For 9 crystals of the CsCl type, the Sommerfeld coefficient, maximum lasting d-shell moment, quasiparticle mass enhancement and maximum instantaneous d-shell moment were calculated with PBEsol+DMFT using w2dynamics, and the results are collected in the following table. The geometries were taken from an earlier relaxation with r2SCAN. The calculations assume a paramagnet at 600 K.

```
crystal  Sommerfeld coefficient γ (mJ/(K²·mol of atoms))  max. lasting moment of a d shell (μB)  mass enhancement  max. instantaneous moment of a d shell (μB)
InNi                                                 1.2                                  0.045               1.3                                        0.930
GaCo                                                 1.9                                  0.204               1.5                                        1.371
RuSi                                                 0.3                                  0.000               1.1                                        1.400
ScCo                                                 1.6                                  0.187               1.5                                        1.404
RuGe                                                 0.4                                  0.000               1.1                                        1.444
GaRu                                                 2.7                                  0.159               1.2                                        1.468
AgRu                                                 5.2                                  0.534               1.5                                        1.697
NbAg                                                 2.3                                  0.250               1.2                                        1.849
VRh                                                 14.0                                  1.153               1.9                                        2.159
```

Sorting the crystals by Sommerfeld coefficient reveals a general tendency for the maximum lasting d-shell moment to be larger where the Sommerfeld coefficient is larger. Comparing GaRu with GaCo shows a departure from the tendency: GaRu has the larger Sommerfeld coefficient (2.7 mJ/(K²·mol of atoms) versus 1.9 mJ/(K²·mol of atoms)) but the smaller maximum lasting d-shell moment (0.159 μB versus 0.204 μB).